The maximum atomic spin moment, lattice parameter a and formation energy of crystals of space group Fd-3m that contain carbon

For 9 crystals of space group Fd-3m that contain carbon, we calculated the maximum atomic spin moment, lattice parameter a and formation energy with PBE, using VASP 6.6.1. The results are collected in the table below.

| crystal | max. spin moment of an atom (μB) | a (Å) | formation energy (eV/atom) |
|---|---|---|---|
| Zr3Fe3C | 2.12 | 11.914 | -0.356 |
| Mg2Ti3NiC | 0.00 | 11.777 | -0.213 |
| Ta3Al2FeC | 0.00 | 11.590 | -0.541 |
| Ti3Al2NiC | 0.00 | 11.456 | -0.679 |
| FeCo2W3C | 1.95 | 11.086 | -0.026 |
| Mn3Cu2MoC | 2.48 | 11.004 | 0.338 |
| Mn3Fe3C | 2.33 | 10.656 | 0.112 |
| V6Mn2Co4C | 0.98 | 10.638 | -0.174 |
| Cr6Fe6C | 1.06 | 10.400 | 0.120 |

Looking at the formation energy, the largest value belongs to Mn3Cu2MoC (0.338 eV/atom) and the smallest to Ti3Al2NiC (-0.679 eV/atom). Crystals with a larger maximum atomic spin moment mostly show a higher formation energy too, although not every pair need follow this. Zr3Fe3C and V6Mn2Co4C run against this pattern. Zr3Fe3C has the larger maximum atomic spin moment (2.12 μB vs. 0.98 μB), and still its formation energy, -0.356 eV/atom, is lower than the -0.174 eV/atom found for V6Mn2Co4C. Splitting the table, we find a mean formation energy of 0.092 eV/atom for the 3 crystals that contain manganese and of -0.283 eV/atom for all others.